### Crystals that contain oxygen, computed mean nearest-neighbour distance, density and minimum direct gap

Calculations with MS2 in GPAW were carried out for 16 crystals that contain oxygen. The table gives the resulting mean nearest-neighbour distance, density and minimum direct gap. The column for mean atomic mass requires no calculation of the kind described above. It is determined by the formula.

| crystal | structure | mean nearest-neighbour distance (Å) | density (g/cm³) | mean atomic mass (u) | minimum direct gap (eV) |
|---|---|---|---|---|---|
| BaTiO3 | cubic perovskite | 2.166 | 6.0 | 46.6 | 2.28 |
| ZnO | rock salt | 2.136 | 6.9 | 40.7 | 2.37 |
| ScAgO2 | R-3m | 2.081 | 5.6 | 46.2 | 2.80 |
| Al4CN2O | I-42m | 1.911 | 3.1 | 20.5 | 2.81 |
| LaAgO2 | R-3m | 2.130 | 6.0 | 69.7 | 3.03 |
| GeO2 | P4_12_12 | 1.767 | 4.0 | 34.9 | 3.66 |
| SrO | rock salt | 2.583 | 5.0 | 51.8 | 3.68 |
| TiO2 | P3_221 | 1.817 | 2.4 | 26.6 | 3.99 |
| LiGaO2 | R-3m | 2.049 | 5.0 | 27.2 | 4.32 |
| CaO | rock salt | 2.404 | 3.3 | 28.0 | 4.43 |
| HfO2 | I4_1/amd | 2.061 | 8.3 | 70.2 | 4.90 |
| MgO | rock salt | 2.106 | 3.6 | 20.2 | 5.18 |
| Li2O | antifluorite | 2.000 | 2.0 | 10.0 | 5.51 |
| SiO2 | P4_12_12 | 1.626 | 2.3 | 20.0 | 6.04 |
| MgSO4 | I-4 | 1.556 | 2.0 | 20.1 | 6.14 |
| SiO2 | P3_221 | 1.626 | 2.6 | 20.0 | 6.53 |

Crystals with a larger minimum direct gap tend to have a lower mean atomic mass. Comparing HfO2 with Al4CN2O gives a counterexample. The minimum direct gap is larger for HfO2 (4.90 eV against 2.81 eV), while the mean atomic mass is higher (70.2 u against 20.5 u).